### Crystals of space group Cmmm that contain oxygen: calculated band gap, lattice parameter b, minimum optical phonon frequency and lattice parameter a

The table lists the band gap, lattice parameter b, minimum optical phonon frequency and lattice parameter a of 8 crystals of space group Cmmm that contain oxygen, as calculated with LDA in the unnamed plane-wave code.

| crystal | band gap (eV) | b (Å) | min. optical phonon at Γ (cm⁻¹) | a (Å) |
|---|---|---|---|---|
| NbSbO4 | 0.3 | 7.067 | -211 | 6.967 |
| ZrNb3O8 | 0.0 | 6.868 | -84 | 6.814 |
| TiIrO4 | 0.0 | 6.383 | -79 | 6.352 |
| HfSnO4 | 2.4 | 6.776 | 117 | 6.725 |
| WMoO4 | 0.0 | 6.934 | 135 | 6.911 |
| SnSiO4 | 2.4 | 6.372 | 135 | 6.218 |
| TiWO4 | 0.0 | 6.790 | 139 | 6.572 |
| SiGeO4 | 3.4 | 6.067 | 181 | 6.004 |

Crystals with a larger lattice parameter a tend to have a lower minimum optical phonon frequency. The tendency does not hold for every pair. For WMoO4, the lattice parameter a is larger than for TiIrO4 (6.911 Å and 6.352 Å), but the minimum optical phonon frequency is higher (135 cm⁻¹ and -79 cm⁻¹). Among these crystals, the minimum optical phonon frequency of SiGeO4 is the highest, at 181 cm⁻¹. That of NbSbO4 is the lowest, at -211 cm⁻¹. The band gaps from LDA are, in general, underestimates of the measured values. Negative values in the phonon table are to be read as imaginary frequencies. Where one occurs, the structure in this form is not stable.